## Minimum direct gap, ionisation energy and electron affinity of sheets that contain selenium

The minimum direct gap, ionisation energy and electron affinity shown here for 11 sheets that contain selenium are calculated values. VASP 6.6.1 was used, with LAK as the method. Prior to these calculations, the structures were relaxed with rev-vdW-DF2.

| crystal | form | minimum direct gap (eV) | ionisation energy (eV) | electron affinity (eV) |
|---|---|---|---|---|
| Ge4TeSe3 | 2 layers | 0.8 | 4.2 | 3.41 |
| PtSn3Se8 | 2 layers | 1.3 | 6.1 | 4.81 |
| GeSe | 2 layers | 1.4 | 4.6 | 3.32 |
| SnSe | 3 layers | 1.4 | 4.5 | 3.24 |
| Sn2SeS | 2 layers | 1.5 | 4.3 | 3.20 |
| ZrSe2 | 2 layers | 1.5 | 5.9 | 5.12 |
| Ge2SeS | 3 layers | 1.6 | 4.8 | 3.44 |
| PdSeO3 | 2 layers | 1.7 | 5.5 | 3.99 |
| WSe2 | single layer | 1.8 | 5.2 | 3.39 |
| CdPSe3 | 2 layers | 2.3 | 6.1 | 4.02 |
| B2SeC | 2 layers | 3.2 | 4.0 | 3.13 |

Among the listed crystals, the minimum direct gap is largest for B2SeC, at 3.2 eV, and smallest for Ge4TeSe3, at 0.8 eV. In this table, minimum direct gap and electron affinity do not appear to be related in any clear way. Among the listed crystals, 3 contain germanium. Their mean minimum direct gap is 1.3 eV, against 1.8 eV for the others.